## Table of volumes per atom for crystals of space group C2/m that contain silicon

Using UPET 0.3.1 with PET-OMat-S, we computed volumes per atom for 8 crystals of space group C2/m that contain silicon. The values follow. Only the mean atomic mass is not a calculated quantity, as it is set by the formula.

| crystal | mean atomic mass (u) | volume per atom (Å³) |
|---|---|---|
| Si3Ge | 39.2 | 21.1 |
| Hf2SiN3 | 71.2 | 10.6 |
| ZrSi3O8 | 25.3 | 9.2 |
| TiSi3O8 | 21.7 | 8.7 |
| Si5Ge | 35.5 | 20.9 |
| CoNiSi4 | 38.3 | 12.9 |
| Hf6TaSi7 | 103.5 | 18.9 |
| HfSi3O8 | 32.6 | 9.1 |

Where the volume per atom is larger, the mean atomic mass is usually higher too. An exception: Si5Ge has the larger volume per atom (20.9 Å³ against 10.6 Å³ for Hf2SiN3) but a lower mean atomic mass (35.5 u against 71.2 u). Values of volume per atom run from 8.7 Å³ (TiSi3O8) up to 21.1 Å³ (Si3Ge).